### Calculated effective electron mass and minimum direct gap of crystals of space group R-3c

The table lists the effective electron mass and minimum direct gap of 6 crystals of space group R-3c, which we calculate with WC in SIESTA 5.4.2. The calculations start from structures relaxed with PBEsol. We take the mean atomic mass from the formula, so it does not depend on the calculations.

```
crystal  electron mass (mₑ)  mean atomic mass (u)  minimum direct gap (eV)
Sc2O3                 1.608                    28                     4.24
In2O3                 0.142                    56                     1.12
ZrHgS3                0.343                    78                     1.05
LiBiO3                0.463                    53                     0.61
Ga2O3                 0.220                    37                     2.84
Al2O3                 0.380                    20                     6.01
```

In most cases, the crystal with the larger minimum direct gap has the lower mean atomic mass. Compared with LiBiO3, In2O3 has a larger minimum direct gap (1.12 eV against 0.61 eV) but a higher mean atomic mass (56 u against 53 u), contrary to the trend. Moving one element down its group gives the series Al2O3 6.01 eV, Ga2O3 2.84 eV, In2O3 1.12 eV, and the minimum direct gap drops at each step.